# Calculated lattice parameter a and Fermi velocity of crystals of space group Pmmm that contain palladium

This table gives calculated lattice parameter a and Fermi velocity for 6 crystals of space group Pmmm that contain palladium. The calculations used PBE and were run in Quantum ESPRESSO.

| crystal | a (Å) | mean Fermi velocity (×10⁵ m/s) |
|---|---|---|
| MnFeNiPd | 3.6317 | 3.190 |
| CuPd3 | 2.7619 | 2.274 |
| NiPdPt2 | 2.7481 | 2.714 |
| MnNiPdPt | 3.7011 | 3.587 |
| MnCoPd2 | 2.7719 | 3.009 |
| FeNiPdIr | 3.5940 | 3.367 |

Of all entries, MnNiPdPt has the largest lattice parameter a (3.7011 Å) and NiPdPt2 the smallest lattice parameter a (2.7481 Å). Crystals with a larger lattice parameter a tend to have a higher Fermi velocity as well. MnFeNiPd and FeNiPdIr go against this. MnFeNiPd has the larger lattice parameter a (3.6317 Å against 3.5940 Å), yet its Fermi velocity is lower (3.190 ×10⁵ m/s against 3.367 ×10⁵ m/s). CuPd3 and MnCoPd2 have nearly the same lattice parameter a (2.7619 Å and 2.7719 Å) but clearly different Fermi velocity (2.274 ×10⁵ m/s and 3.009 ×10⁵ m/s).